Calculated formation energy, Young's modulus, Debye temperature and longitudinal speed of sound of crystals that contain sulfur

This table contains 18 crystals that contain sulfur and their formation energy, Young's modulus, Debye temperature and longitudinal speed of sound, each calculated with MACE-MPA-0 in MACE 0.3.16.

```
crystal,structure,formation energy (eV/atom),Young's modulus (GPa),elastic Debye temperature (K),longitudinal speed of sound (km/s)
Mn2Hg2SeS3,R3m,-0.3310,31.90,164,3.2
Pb5SeS4,C2/m,-0.5487,61.78,197,3.3
YInS2,R3m,-1.3996,41.55,220,3.5
Al2TeS,P4/mmm,-0.2582,67.04,302,4.5
ZrSnS4,Imma,-0.9153,57.28,278,4.3
HfWS4,I-4,-0.6834,20.69,138,2.4
ZnNiS4,P2_1/c,-0.2930,99.45,394,5.5
Cd4HgSe2S3,R3m,-0.5420,35.61,172,3.4
V2SiS2N2,P-6m2,-0.7746,176.53,567,7.4
MgS,wurtzite,-1.4316,51.70,362,6.3
Sr4TeS3,Pm-3m,-1.9815,70.28,286,4.6
Ag4SO,P-43m,-0.1617,15.10,113,3.2
FeTeS,P2_1/c,-0.0902,143.22,366,4.8
Zn7Se3S4,R3m,-0.7653,75.56,303,4.8
CdZnS2,R3m,-0.7005,57.19,261,4.4
Na2MgSeS,I2_12_12_1,-1.1126,32.57,264,4.4
Zn6Se5S,C2/m,-0.4395,93.10,306,4.5
GaCd2AgS4,I-42m,-0.5872,45.23,222,4.0
```

The highest formation energy in the table belongs to FeTeS, at −0.0902 eV/atom. The lowest formation energy belongs to Sr4TeS3, at −1.9815 eV/atom. The formation energy and the longitudinal speed of sound show no clear relation in this table. V2SiS2N2 and Zn7Se3S4 match closely in formation energy (−0.7746 eV/atom, −0.7653 eV/atom) but not in longitudinal speed of sound (7.4 km/s, 4.8 km/s).